Below you'll find the bulk modulus, elastic constant C11 and lattice parameter a of 10 crystals with the rock-salt structure. Everything was calculated in MACE at the MACE-MPA-0 level.

| crystal | bulk modulus (GPa) | C11 (GPa) | a (Å) |
|---|---|---|---|
| NbN | 334.9 | 635 | 4.450 |
| AlN | 248.7 | 445 | 4.046 |
| SiC | 201.2 | 426 | 4.089 |
| BN | 323.5 | 346 | 3.489 |
| GaN | 202.2 | 286 | 4.264 |
| InN | 170.9 | 275 | 4.694 |
| ThC | 137.8 | 225 | 5.342 |
| PrP | 75.4 | 177 | 5.947 |
| AsSe | 69.4 | 166 | 5.602 |
| NdTe | 57.4 | 146 | 6.358 |

The highest elastic constant C11 in the table belongs to NbN, at 635 GPa, and the lowest to NdTe, at 146 GPa. Roughly speaking, crystals with a higher elastic constant C11 tend to have a higher bulk modulus too. One exception is AlN against BN: AlN has the higher elastic constant C11 (445 GPa versus 346 GPa), but its bulk modulus is lower, 248.7 GPa versus 323.5 GPa. The series BN 346 GPa, AlN 445 GPa, GaN 286 GPa, InN 275 GPa changes just one element down the group, yet elastic constant C11 has no consistent direction. Of the crystals listed, 5 contain nitrogen. Their elastic constant C11 averages 397 GPa, against 228 GPa for the remaining ones.